Crystals that contain germanium: minimum optical phonon frequency, effective hole mass and formation energy

Here are calculated values for 7 crystals that contain germanium, covering minimum optical phonon frequency, effective hole mass and formation energy, obtained with r2SCAN using GPAW. Unlike the other columns, the mean atomic mass is simply worked out from the formula.

| crystal | structure | min. optical phonon at Γ (cm⁻¹) | hole mass (mₑ) | formation energy (eV/atom) | mean atomic mass (u) |
|---|---|---|---|---|---|
| GeTe | R3m | 105.5 | 0.18 | −0.035 | 100.11 |
| CsGeBr3 | cubic perovskite | −102.6 | 0.07 | −1.350 | 89.05 |
| Si2Ge3Sn | Imm2 | 72.8 | 0.11 | 0.049 | 65.46 |
| SiGe3 | C2/m | 92.3 | 0.12 | 0.011 | 61.49 |
| Si3Ge2Sn | P3m1 | 60.8 | 0.15 | 0.090 | 58.04 |
| SiGe | wurtzite | 76.9 | 0.18 | 0.038 | 50.36 |
| Mg2Ge | antifluorite | 220.3 | 0.20 | −0.342 | 40.41 |

On the whole, a higher minimum optical phonon frequency goes along with a larger effective hole mass in this set. This does not hold for Si2Ge3Sn and Si3Ge2Sn: the minimum optical phonon frequency of Si2Ge3Sn is higher (72.8 cm⁻¹ compared with 60.8 cm⁻¹), but its effective hole mass is smaller, 0.11 mₑ against 0.15 mₑ. The minimum optical phonon frequency spans from −102.6 cm⁻¹ for CsGeBr3 up to 220.3 cm⁻¹ for Mg2Ge. In the phonon table, any negative frequency should be read as an imaginary one. An imaginary frequency means the structure is not stable in this form.